The table below lists the densities of states near the Fermi level of 10 crystals of space group P-6m2, calculated with PBE in GPAW. All calculations start from structures relaxed beforehand with PBE+D3(BJ). The mean atomic mass in the table is not a calculated result but follows directly from the chemical formula.

<table>
<tr><th>crystal</th><th>mean atomic mass (u)</th><th>DOS within 0.2 eV of the Fermi level (states/eV per atom)</th></tr>
<tr><td>ScNbI2N2</td><td>69.95</td><td>0.608</td></tr>
<tr><td>VInTe2Se2</td><td>96.48</td><td>0.644</td></tr>
<tr><td>TiReSe4</td><td>91.66</td><td>0.703</td></tr>
<tr><td>TiTeSe</td><td>84.81</td><td>0.612</td></tr>
<tr><td>VReSe4</td><td>92.17</td><td>0.824</td></tr>
<tr><td>ScNbAs2Cl2</td><td>59.77</td><td>0.645</td></tr>
<tr><td>NbMoSe2S2</td><td>68.49</td><td>0.497</td></tr>
<tr><td>ReWTe2S2</td><td>114.89</td><td>0.332</td></tr>
<tr><td>NbReSe4</td><td>99.17</td><td>0.735</td></tr>
<tr><td>VReS4</td><td>60.90</td><td>0.880</td></tr>
</table>

Of all entries, VReS4 shows the highest density of states near the Fermi level and ReWTe2S2 the lowest, with values of 0.880 states/eV per atom and 0.332 states/eV per atom. The mean atomic mass and the density of states near the Fermi level show no clear relation in this table. Of the crystals in the table, 3 contain vanadium. Their mean density of states near the Fermi level is 0.783 states/eV per atom, against 0.590 states/eV per atom for the others.